**Calculated Poisson's ratio, Young's modulus and elastic constant C33 for crystals that contain titanium**

Calculated values of Poisson's ratio, Young's modulus and elastic constant C33 are given for 14 crystals that contain titanium. The calculations used PBEsol in the unnamed code.

| crystal | Poisson's ratio | Young's modulus (GPa) | C33 (GPa) |
|---|---|---|---|
| ZrHf2TiN4 (I-4m2) | 0.2458 | 424.6 | 600 |
| Ti3AlN4 (R-3m) | 0.2202 | 481.0 | 549 |
| ZrTiVN3 (I4mm) | 0.2631 | 396.9 | 515 |
| Hf2TiSiO8 (I-4m2) | 0.3381 | 211.0 | 442 |
| Ti6NO2 (P-31m) | 0.2833 | 269.3 | 363 |
| TiTaGe2 (P4mm) | 0.2618 | 211.6 | 360 |
| Ti3SnPb2O9 (P-3m1) | 0.2840 | 247.0 | 320 |
| Ti3AlC2 (P6_3/mmc) | 0.1825 | 320.2 | 311 |
| Ti3In3Ir2 (P-62m) | 0.2884 | 193.7 | 266 |
| Ti2Pt2SiGe (P-4m2) | 0.3246 | 182.5 | 234 |
| Ti2TaAl5 (P4/mmm) | 0.2281 | 203.0 | 219 |
| Ti2Al2Cu2PtIr (P-4m2) | 0.3835 | 131.0 | 209 |
| TiTaAl5W (P4/mmm) | 0.3037 | 166.1 | 204 |
| ZrTiSi (R3m) | 0.3543 | 92.6 | 168 |

The Young's modulus and the Poisson's ratio broadly run in opposite directions: crystals with a higher Young's modulus generally have a lower Poisson's ratio. For Ti6NO2 and Ti2TaAl5 the order is different: Ti6NO2 has the higher Young's modulus (269.3 GPa versus 203.0 GPa), while its Poisson's ratio (0.2833) is higher than that of Ti2TaAl5 (0.2281). Of all the entries, Ti2Al2Cu2PtIr has the highest Poisson's ratio, at 0.3835. The lowest Poisson's ratio, 0.1825, is found for Ti3AlC2. Crystals that contain silicon (3 in the table) average 0.3390 in Poisson's ratio, and the rest 0.2677.